# Longitudinal speed of sound, density of states near the Fermi level, mean nearest-neighbour distance and Poisson's ratio of crystals of space group I4/mmm

Listed here are the longitudinal speed of sound, density of states near the Fermi level, mean nearest-neighbour distance and Poisson's ratio of 16 crystals of space group I4/mmm. All values were obtained from PBEsol calculations run in the unnamed code.

```
crystal,longitudinal speed of sound (km/s),DOS within 0.2 eV of the Fermi level (states/eV per atom),mean nearest-neighbour distance (Å),Poisson's ratio
Zr3CN2,8.276,0.3,2.285,0.2242
Ta2NbC3,7.263,0.3,2.205,0.2137
ZrHf3N4,6.367,0.3,2.246,0.2567
Ta3NbC4,7.101,0.3,2.216,0.2187
Al4Pt,5.191,0.4,2.733,0.3052
Sc2Ga4FeGe2,5.073,0.4,2.537,0.2947
Al3Ru4Mo,6.727,0.4,2.588,0.2910
Sc2GaC2,7.508,0.4,2.033,0.2179
YPd2Si2,5.583,0.5,2.525,0.3213
Hf2TiVN4,6.918,0.6,2.169,0.2385
Nb7Ru,5.657,0.8,2.786,0.3453
YFe2Si2,6.783,0.9,2.402,0.2616
Nb2Ru,5.642,0.9,2.742,0.3800
TaNb6,4.787,1.5,2.832,0.4172
Cu2PtRh,4.773,1.5,2.605,0.3663
Pt5Rh3,4.877,1.7,2.733,0.3320
```

In terms of longitudinal speed of sound, Zr3CN2 comes out on top with 8.276 km/s, and Cu2PtRh at the bottom with 4.773 km/s. Where a crystal has a higher Poisson's ratio than another, its longitudinal speed of sound is in most cases lower.

A counterexample is given by Nb7Ru and Sc2Ga4FeGe2. Although Nb7Ru has the higher Poisson's ratio (0.3453 against 0.2947), a higher longitudinal speed of sound is obtained for it (5.657 km/s against 5.073 km/s). A pair with nearly identical Poisson's ratio is Sc2Ga4FeGe2 and Al3Ru4Mo, at 0.2947 and 0.2910. Their values of longitudinal speed of sound, 5.073 km/s and 6.727 km/s, are quite different.